Below are 10 crystals that contain oxygen. We calculated their band gap and density with PBE, using VASP.

```
crystal    structure  band gap (eV)  density (g/cm³)
ZrSiO4         P-4m2           2.08              4.8
Ba3CaSb2O     P4/mmm           0.00              4.0
BaCaHf2O6       Imm2           4.06              7.5
La3LuO6          R-3           3.91              6.6
NbVWO6            Cm           0.00              6.6
CaCuO2          Cmcm           0.00              4.3
Mg2GeSnO6         Cc           1.97              4.2
MgCdSn2O6         R3           1.60              6.2
LuTaO4          Cmmm           2.63              9.0
SrHfO3          Pnma           4.18              7.5
```

As a rule, a larger band gap comes with a higher density. There may be exceptions. Take Mg2GeSnO6 and NbVWO6. The band gap of Mg2GeSnO6 is larger (1.97 eV vs. 0.00 eV), but its density is lower (4.2 g/cm³ vs. 6.6 g/cm³). This goes against the trend. With PBE, calculated band gaps usually fall below measured ones.